### Crystals with the diamond structure: calculated density and lattice parameter a

Using VASP with RPBE, density and lattice parameter a were calculated for 14 crystals with the diamond structure. The table gives the results.

| crystal | density (g/cm³) | a (Å) |
|---|---|---|
| Ir | 14.6 | 5.596 |
| Pt | 13.1 | 5.823 |
| Au | 10.7 | 6.260 |
| Ta | 10.3 | 6.161 |
| Bi | 6.9 | 7.374 |
| Fe | 6.3 | 4.911 |
| Cu | 5.2 | 5.452 |
| In | 4.7 | 6.869 |
| Te | 4.4 | 7.278 |
| As | 4.2 | 6.186 |
| Zn | 4.0 | 5.994 |
| Si | 2.2 | 5.497 |
| B | 2.1 | 4.076 |
| Li | 0.4 | 5.945 |

No clear relation between density and lattice parameter a shows up in this table. Between B (4.076 Å) and Bi (7.374 Å) lies the whole spread of lattice parameter a in this table.